## The density, formation energy and mean nearest-neighbour distance of crystals of space group P-6m2 that contain antimony from calculation

The 14 crystals of space group P-6m2 that contain antimony in the table were treated with PBEsol in VASP 6.6.1, and their density, formation energy and mean nearest-neighbour distance are given as calculated. Unlike the other columns, the mean atomic mass comes from the formula, not from the calculations.

| crystal | density (g/cm³) | formation energy (eV/atom) | mean atomic mass (u) | mean nearest-neighbour distance (Å) |
|---|---|---|---|---|
| Pd4Bi3Sb | 11.26 | −0.348 | 147 | 2.7858 |
| BiSbTe4 | 7.50 | 0.045 | 140 | 3.1092 |
| In7Sb | 7.40 | 0.020 | 116 | 3.2891 |
| K2Hg2SbAs | 5.88 | −0.347 | 113 | 3.0065 |
| Y4BiSbS3 | 5.38 | −1.518 | 87 | 2.7909 |
| LiIn3Co6Sb3 | 8.86 | −0.070 | 82 | 2.5354 |
| BiSbS4 | 5.66 | 0.062 | 76 | 2.7479 |
| Ca2Y2Sb2C | 4.31 | −0.469 | 73 | 2.7397 |
| AlSb2P3 | 4.11 | 0.148 | 61 | 2.5622 |
| K2Be2SbAs | 3.27 | −0.263 | 49 | 2.7085 |
| Na2Be2SbAs | 3.48 | −0.227 | 43 | 2.5912 |
| Li2Be2SbAs | 3.72 | −0.263 | 38 | 2.4866 |
| Mg14AgSb | 2.72 | −0.054 | 36 | 3.0857 |
| Mg14AlSb | 2.30 | −0.027 | 31 | 3.0906 |

No crystal in the table exceeds AlSb2P3 in formation energy, at 0.148 eV/atom, and none falls below Y4BiSbS3, at −1.518 eV/atom. No consistent trend links the mean nearest-neighbour distance to the formation energy here. The formation energy shows no steady trend down the group in Li2Be2SbAs −0.263 eV/atom, Na2Be2SbAs −0.227 eV/atom, K2Be2SbAs −0.263 eV/atom.